A table of crystals that contain sulfur with their volume per atom, minimum direct gap and formation energy

Below are 6 crystals that contain sulfur. Their volume per atom, minimum direct gap and formation energy come from PBE+D3(BJ) calculations carried out in CP2K.

| crystal | volume per atom (Å³) | minimum direct gap (eV) | formation energy (eV/atom) |
|---|---|---|---|
| Bi2Sb2Te5S (Pm) | 31.6 | 0.3 | -0.2150 |
| Sn4Se3S5 (P3m1) | 23.8 | 0.9 | -0.4235 |
| ZnAg2GeS4 (I-4) | 21.3 | 0.9 | -0.4778 |
| P2S3 (P2_1/c) | 21.8 | 1.4 | -0.1454 |
| Li2GePbS4 (I-4) | 23.5 | 1.6 | -0.8262 |
| ZnS (NiAs type) | 16.3 | 1.7 | -0.6348 |

The volume per atom ranges from 16.3 Å³ for ZnS to 31.6 Å³ for Bi2Sb2Te5S. Comparing any two crystals, the one with the larger volume per atom usually has the smaller minimum direct gap. For Li2GePbS4 and ZnAg2GeS4, the volume per atom is 23.5 Å³ and 21.3 Å³, and the minimum direct gap is 1.6 eV and 0.9 eV. Here the crystal with the larger volume per atom has the larger minimum direct gap, against the tendency. Sn4Se3S5 and Li2GePbS4 have nearly the same volume per atom, 23.8 Å³ and 23.5 Å³, but clearly different minimum direct gaps, 0.9 eV and 1.6 eV.